The table holds 12 crystals that contain holmium. It lists their formation energy and volume per atom. VASP was used to compute these with PBE. Mean atomic mass is taken from the formula. It is not part of the computed results.

| crystal | formation energy (eV/atom) | mean atomic mass (u) | volume per atom (Å³) |
|---|---|---|---|
| HoCrAs (Pnma) | -0.665 | 97.28 | 18.83 |
| Ho3Mn2Si3 (Cmcm) | -0.635 | 86.12 | 18.94 |
| HoCo2SiB (Cmcm) | -0.592 | 64.34 | 13.38 |
| HoNi9Si4 (I4/mcm) | -0.581 | 57.54 | 12.25 |
| HoCoSn (Pnma) | -0.488 | 114.19 | 20.17 |
| DyHoFeSn2 (C2/m) | -0.478 | 124.14 | 23.79 |
| HoCoPdSn3 (Pbcm) | -0.457 | 114.40 | 21.03 |
| SmHo2Ga7Fe2 (Amm2) | -0.451 | 90.00 | 19.04 |
| Ho3GaCo3 (Cmcm) | -0.369 | 105.90 | 18.47 |
| Ho3Mn5Cu2Au4 (Pmmn) | -0.136 | 120.32 | 18.50 |
| Ho2MgFe2 (P4/mbm) | -0.014 | 93.17 | 20.72 |
| HoMg16Co12 (I-43m) | 0.069 | 43.48 | 16.15 |

Knowing the volume per atom does not help to predict the formation energy for these crystals. The mean formation energy is -0.603 eV/atom for the 3 crystals that contain silicon. It is -0.332 eV/atom for the others. The volume per atom hardly differs between HoCoPdSn3 and Ho2MgFe2. It is 21.03 Å³ and 20.72 Å³. The formation energy is clearly different, at -0.457 eV/atom and -0.014 eV/atom.